This table contains calculated values of volume per atom, shortest interatomic distance and density for 8 crystals that contain germanium. The calculations used PBEsol and were carried out in the unnamed code. The column for mean atomic mass is derived from the composition alone.

| crystal | structure | mean atomic mass (u) | volume per atom (Å³) | shortest distance (Å) | density (g/cm³) |
|---|---|---|---|---|---|
| GeS | GeS type | 52.3 | 18.5 | 2.44 | 4.70 |
| Tl2GeF6 | P-3m1 | 66.2 | 15.9 | 1.82 | 6.90 |
| WGe2 | Fm-3m | 109.7 | 18.4 | 2.62 | 9.88 |
| Ge2Sb2Te5 | Cm | 114.1 | 29.9 | 2.75 | 6.34 |
| TiGeO3 | R-3 | 33.7 | 14.1 | 1.90 | 3.96 |
| GeS2 | 2H-MoS2 type | 45.6 | 17.2 | 2.48 | 4.41 |
| HfGe2 | fluorite | 107.9 | 21.4 | 2.75 | 8.37 |
| Cr3GeN | P-42_1m | 48.5 | 10.8 | 1.90 | 7.46 |

Density ranges from 3.96 g/cm³ for TiGeO3 to 9.88 g/cm³ for WGe2. Crystals with a higher density mostly have a higher mean atomic mass as well.

HfGe2 and Ge2Sb2Te5 deviate from this tendency. HfGe2 has the higher density of the two (8.37 g/cm³ against 6.34 g/cm³), yet its mean atomic mass is lower than that of Ge2Sb2Te5 (107.9 u against 114.1 u). The volume per atom is 29.9 Å³ for Ge2Sb2Te5 and 21.4 Å³ for HfGe2. This difference accounts for the lower density of Ge2Sb2Te5, despite its heavier atoms, because density equals mean atomic mass over volume per atom.